Computed substitution energy, distance to the site's neighbours and change in volume per atom for a set of sulfur-doped crystals

The table lists the substitution energy, distance to the site's neighbours and change in volume per atom of 9 sulfur-doped crystals, calculated with LDA in CP2K 2026.2.

```
crystal       crystal structure                     defect  substitution energy (eV)  mean distance to neighbours (Å)  change in volume (%)
Bi3Se4                     R-3m  S-doped, cell of 28 atoms                     -0.13                           2.9833                  -0.7
Sc2Ge3Te3Se3               C2/m  S-doped, cell of 33 atoms                     -0.23                           2.7657                  -0.7
BiSbTeSe2                    Cm  S-doped, cell of 30 atoms                     -0.04                           2.7339                  -0.6
Sb4Te5Se                    R3m  S-doped, cell of 40 atoms                     -0.01                           2.7278                  -0.4
Cd3TeSe2                   P3m1  S-doped, cell of 54 atoms                     -0.18                           2.5562                  -0.4
HgSe                zinc blende  S-doped, cell of 54 atoms                     -0.12                           2.5442                  -0.5
Ca3GeO                    Pm-3m  S-doped, cell of 40 atoms                      4.03                           2.5120                   4.4
Al2B3As5                    R3m  S-doped, cell of 30 atoms                      0.77                           2.3246                   0.3
P                          Cmce  S-doped, cell of 24 atoms                      0.53                           2.3115                  -1.4
```

The distance to the site's neighbours and the substitution energy largely run in opposite directions: the higher the substitution energy, the smaller the distance to the site's neighbours in most cases. An exception to this tendency is S-doped BiSbTeSe2: its substitution energy is higher than that of S-doped Cd3TeSe2 (-0.04 eV against -0.18 eV), yet its distance to the site's neighbours is larger (2.7339 Å against 2.5562 Å).